Computed maximum atomic spin moment and density of states near the Fermi level for crystals that contain iron

The following table holds maximum atomic spin moment and density of states near the Fermi level of 13 crystals that contain iron, as computed with r2SCAN in VASP. Before these calculations, another method, PBEsol, relaxes the crystal structures. These results do not settle whether all the crystals can be made. A few of them exist only on paper.

| crystal | max. spin moment of an atom (μB) | DOS within 0.2 eV of the Fermi level (states/eV per atom) |
|---|---|---|
| CaFeO2 (P4/mmm) | 3.216 | 0.324 |
| SrZrFe2O6 (P4/mmm) | 2.745 | 0.450 |
| FeCoPd2 (Heusler) | 3.314 | 1.626 |
| FeCoNiPd (Pmmm) | 3.109 | 0.446 |
| MnFeNi3Pd3 (P-4m2) | 3.959 | 0.470 |
| FeCoPd2 (P2/m) | 3.207 | 0.653 |
| Fe3Pt5 (Pm) | 3.239 | 0.687 |
| Fe2Co (Fmmm) | 2.680 | 0.429 |
| ScFe2 (cubic Laves) | 2.184 | 0.476 |
| FeCoPdPt (Pmmm) | 3.280 | 0.429 |
| FeCoPt2 (Heusler) | 3.284 | 0.669 |
| Fe2Co2Ni (R3m) | 2.753 | 0.708 |
| AlFePdRh (Pmmm) | 3.202 | 0.594 |

MnFeNi3Pd3 has the largest maximum atomic spin moment in the table, at 3.959 μB, and ScFe2 the smallest, at 2.184 μB. Comparing the maximum atomic spin moment with the density of states near the Fermi level across the table reveals no clear pattern. FeCoPd2 (Heusler) matches FeCoPdPt closely in maximum atomic spin moment (3.314 μB against 3.280 μB) but not in density of states near the Fermi level, where it has 1.626 states/eV per atom against 0.429 states/eV per atom.